Films that contain calcium: surface energy and band gap

We calculate the surface energy and band gap of 11 films that contain calcium with PBE in GPAW, and the following table reports the results.

```
crystal          crystal structure    film  surface energy (J/m²)  band gap (eV)
SrCaH4(100)                 Pmn2_1   5.6 Å                  0.574           3.25
CaPd2As2(100)               I4/mmm   6.5 Å                  0.759           0.00
SrCa2F6(110)                  Immm  13.0 Å                  0.332           6.48
CaZrSi2(010)                  Amm2  10.2 Å                  1.486           0.00
CaMg2Bi2(11-20)              P-3m1   4.8 Å                  0.452           1.27
CaGe2(11-20)             CdI2 type   6.1 Å                  0.671           0.00
CaV2O6(010)                   C2/m   5.5 Å                  0.298           2.76
CaLiAs(10-10)                P-62m  18.6 Å                  0.905           0.87
CaBe2Ge2(100)               P4/nmm   8.1 Å                  0.883           0.00
Ca4TeCI2(010)                 C2/m   8.3 Å                  0.422           0.92
CaCo2P2(100)                I4/mmm   7.7 Å                  1.239           0.00
```

A larger band gap tends to go with a lower surface energy in this table. CaLiAs(10-10) and CaGe2(11-20) depart from the trend. With a band gap of 0.87 eV, CaLiAs(10-10) exceeds CaGe2(11-20) (0.00 eV), yet the surface energy of CaLiAs(10-10), 0.905 J/m², is higher than that of CaGe2(11-20), 0.671 J/m².